# A table of crystals that contain lithium with their minimum direct gaps

The table below lists the minimum direct gaps of 17 crystals that contain lithium, as calculated with LDA in Quantum ESPRESSO. The crystal structures used here had previously been relaxed with PBEsol. The column of mean atomic masses is derived from the formulas and not from the calculations.

| crystal | structure | mean atomic mass (u) | minimum direct gap (eV) |
|---|---|---|---|
| LiInC | P6_3/mmc | 44.6 | 0.40 |
| Sr2Li2TeC | Pmn2_1 | 54.8 | 0.60 |
| LiSe2C | P2_1/c | 44.2 | 0.76 |
| LiNbSO2 | Cc | 32.8 | 0.88 |
| LiAg3H4F8 | R-3m | 30.4 | 1.61 |
| Li3BiTe3 | R3c | 87.5 | 1.72 |
| LiNbO3 | P4/mbm | 29.6 | 2.08 |
| SrLi2Ta2O7 | I4/mmm | 47.9 | 2.52 |
| LiNbO3 | Pnma | 29.6 | 2.60 |
| NaLi2CuO2 | I4mm | 22.1 | 2.81 |
| NaLiTa2Ge2O10 | C2 | 43.6 | 3.36 |
| Li2TaNbO6 | R3 | 38.4 | 3.52 |
| LiNbO3 | R-3 | 29.6 | 3.95 |
| LiBr | wurtzite | 43.4 | 4.63 |
| Li3ClO | Pm-3m | 14.5 | 4.65 |
| LiCl | rock salt | 21.2 | 6.22 |
| LiF | rock salt | 13.0 | 9.03 |

The minimum direct gap ranges from 0.40 eV for LiInC to 9.03 eV for LiF. The mean atomic mass and the minimum direct gap tend to move in opposite directions: where the mean atomic mass is higher, the minimum direct gap is mostly smaller. The tendency does not hold in every case. Compare LiBr and LiNbO3 (P4/mbm): the former has the higher mean atomic mass (43.4 u against 29.6 u), but its minimum direct gap is larger (4.63 eV against 2.08 eV). Consider, too, SrLi2Ta2O7 and LiNbSO2. Here SrLi2Ta2O7 has the higher mean atomic mass, 47.9 u against 32.8 u, while its minimum direct gap of 2.52 eV is larger than that of LiNbSO2 (0.88 eV).